## Table of minimum direct gap and mean nearest-neighbour distance: films that contain tin

Here we compare 9 films that contain tin by their minimum direct gap and mean nearest-neighbour distance. The values are not measured but calculated, with PBEsol in VASP.

| crystal | crystal structure | film | minimum direct gap (eV) | mean nearest-neighbour distance (Å) |
|---|---|---|---|---|
| Sn4PbTe4Se(100) | I4/mmm | 8.8 Å | 0.3 | 2.940 |
| SnSe(001) | rock salt | 8.9 Å | 0.2 | 2.878 |
| KSn2AsBr2(11-20) | P-6m2 | 4.2 Å | 1.5 | 2.858 |
| CdSnAs2(110) | I-42d | 4.3 Å | 1.1 | 2.560 |
| ZnSnAs2(110) | I-42d | 10.3 Å | 0.4 | 2.484 |
| Sn2IF3(110) | Cmcm | 12.2 Å | 2.6 | 2.348 |
| HfSnO4(010) | – | 7 Å, O at the surface | 2.3 | 1.999 |
| MgSnO3(001) | C2/m | 18.1 Å | 2.0 | 1.965 |
| TiSnO4(100) | I-4m2 | 7.7 Å | 3.1 | 1.916 |

The minimum direct gap ranges from 0.2 eV for SnSe(001) to 3.1 eV for TiSnO4(100). On the whole, the mean nearest-neighbour distance is smaller where the minimum direct gap is larger, though the tendency is not without exceptions. The tendency has exceptions. One is KSn2AsBr2(11-20), which has a larger minimum direct gap than ZnSnAs2(110) (1.5 eV against 0.4 eV) but a mean nearest-neighbour distance of 2.858 Å, larger than the 2.484 Å of ZnSnAs2(110).